Calculated elastic constant C33, density, minimum direct gap and mean nearest-neighbour distance for crystals of three elements

The values of elastic constant C33, density, minimum direct gap and mean nearest-neighbour distance below were calculated, not measured. They cover 7 crystals of three elements and were obtained with PBE+D3(BJ) in VASP.

```
crystal        C33 (GPa)  density (g/cm³)  minimum direct gap (eV)  mean nearest-neighbour distance (Å)
ZnSnO2 (I4mm)      150.8             5.52                      1.3                                2.108
CdGeCl6 (R3)        19.1             3.26                      2.6                                2.368
WSeS (R3m)          62.6             8.82                      1.8                                2.452
Al2PBr (R3m)        33.6             2.67                      0.9                                2.486
GaInSe3 (R3m)       47.9             5.50                      0.4                                2.516
ScSbSe3 (R3m)       58.7             5.43                      0.8                                2.714
Sb2Te2S (R3m)       50.1             6.20                      0.4                                2.899
```

The elastic constant C33 and the density tend to rise together. ZnSnO2 and WSeS go against the tendency. The elastic constant C33 is higher for ZnSnO2, at 150.8 GPa against 62.6 GPa. Its density is still lower, at 5.52 g/cm³ against 8.82 g/cm³.